Table of band gaps for crystals that contain scandium

We computed the band gaps of 8 crystals that contain scandium at the TPSS level in VASP 6.6.1, and the table gathers the values. Structural relaxation was carried out separately, with r2SCAN, ahead of these calculations. The mean atomic mass needs no calculation beyond the formula of each crystal. It should be kept in mind that calculations like these do not show whether each of these crystals can be made, and some have so far existed only on paper.

| crystal | structure | band gap (eV) | mean atomic mass (u) |
|---|---|---|---|
| ScAl5N6 | P3m1 | 3.05 | 22.0 |
| ScAlO3 | C2/c | 4.14 | 24.0 |
| Sc2AlN3 | C2/m | 0.44 | 26.5 |
| Sc3AlInN5 | Cm | 1.26 | 34.7 |
| ScGaN2 | P4/mmm | 0.00 | 35.7 |
| ScZn3InO6 | R3m | 1.15 | 41.1 |
| Ba2ScNbO6 | P4/mmm | 0.63 | 50.9 |
| Sc5Sn3 | P6_3/mcm | 0.00 | 72.6 |

Broadly, where the mean atomic mass is higher, the band gap is smaller. The trend does not hold for ScZn3InO6 and Sc2AlN3. Although the mean atomic mass of ScZn3InO6 is higher (41.1 u versus 26.5 u), its band gap (1.15 eV) is larger than that of Sc2AlN3 (0.44 eV). A second exception is Ba2ScNbO6, which has a higher mean atomic mass than ScGaN2 (50.9 u against 35.7 u), yet its band gap is larger than that of ScGaN2 (0.63 eV against 0.00 eV). Averaged over the 4 crystals that contain aluminium, the band gap is 2.22 eV. For the remaining crystals it is 0.44 eV.